Calculated change in volume per atom and substitution energy of point defects in crystals that contain hafnium

All entries in the table below, the change in volume per atom and substitution energy of 11 point defects in crystals that contain hafnium, are results of calculations with HSE06 performed in the unnamed plane-wave code.

| crystal | crystal structure | defect | change in volume (%) | substitution energy (eV) |
|---|---|---|---|---|
| Hf2InN | P6_3/mmc | Zr-doped, cell of 32 atoms | 0.199 | -0.2 |
| Y4HfN5 | I4/m | B-doped, cell of 30 atoms | 2.183 | 3.8 |
| HfTi4N4 | I4/m | Pb-doped, cell of 36 atoms | 2.803 | 8.2 |
| Hf8CN4 | R-3m | As-doped, cell of 26 atoms | 4.518 | 3.9 |
| Hf5N4 | R-3m | Zr-doped, cell of 36 atoms | 0.140 | -0.2 |
| HfNb3O6 | R-3 | Br-doped, cell of 40 atoms | 2.159 | 5.1 |
| HfC | rock salt | Br-doped, cell of 32 atoms | 3.530 | 2.5 |
| Hf2Ge | I4/mcm | Ga-doped, cell of 24 atoms | 0.348 | 0.7 |
| Hf5Te4 | I4/m | Cl-doped, cell of 27 atoms | -1.222 | 0.9 |
| HfN | rock salt | As-doped, cell of 54 atoms | 2.516 | 5.1 |
| Hf4BiAsP2 | P-6m2 | Y-doped, cell of 32 atoms | 1.358 | -0.6 |

Crystals with a larger change in volume per atom mostly show a higher substitution energy too, even if a few do not follow this pattern. One exception is Y-doped Hf4BiAsP2: its change in volume per atom of 1.358 % is larger than that of Cl-doped Hf5Te4 (-1.222 %), but its substitution energy, -0.6 eV, is lower than the 0.9 eV of Cl-doped Hf5Te4. The substitution energy spans a range from -0.6 eV for Y-doped Hf4BiAsP2 to 8.2 eV for Pb-doped HfTi4N4.